Using VASP and rSCAN, I worked out the band gaps of 10 crystals of space group Cm that contain boron. The results are gathered in the table. The atomic positions and cells had been relaxed with r2SCAN before I ran these calculations. The mean atomic mass in the table follows from the formula alone, not from any calculation.

```
crystal,band gap (eV),mean atomic mass (u)
Ni5Pd3B4,0.00,54.66
Al2GaBSb4,0.26,77.69
AlB3P2N2,1.07,18.67
Al2In2BP5,1.03,44.93
GaIn4BSb6,0.00,105.86
GaIn4BP6,0.71,60.47
VCrB2,0.00,31.14
AlIn3BP5,0.66,53.71
Al4BP5,1.50,27.36
GaIn4BAs6,0.00,82.45
```

For Ni5Pd3B4 and AlIn3BP5, the mean atomic masses of 54.66 u and 53.71 u are practically the same, while the band gaps of 0.00 eV and 0.66 eV differ clearly. As a rule of thumb, the mean atomic mass and the band gap pull in opposite directions here: where the mean atomic mass is higher, the band gap tends to be smaller.

The rule does not hold for GaIn4BP6 compared with VCrB2. Its mean atomic mass is higher (60.47 u versus 31.14 u), but its band gap is larger (0.71 eV versus 0.00 eV). A further case is Al2GaBSb4 compared with Ni5Pd3B4. Here Al2GaBSb4 has the higher mean atomic mass (77.69 u, against 54.66 u for Ni5Pd3B4), and still its band gap of 0.26 eV is larger than the 0.00 eV I obtained for Ni5Pd3B4. Splitting the table in two, I get a mean band gap of 0.99 eV for the 5 crystals that contain phosphorus and of 0.05 eV for the rest.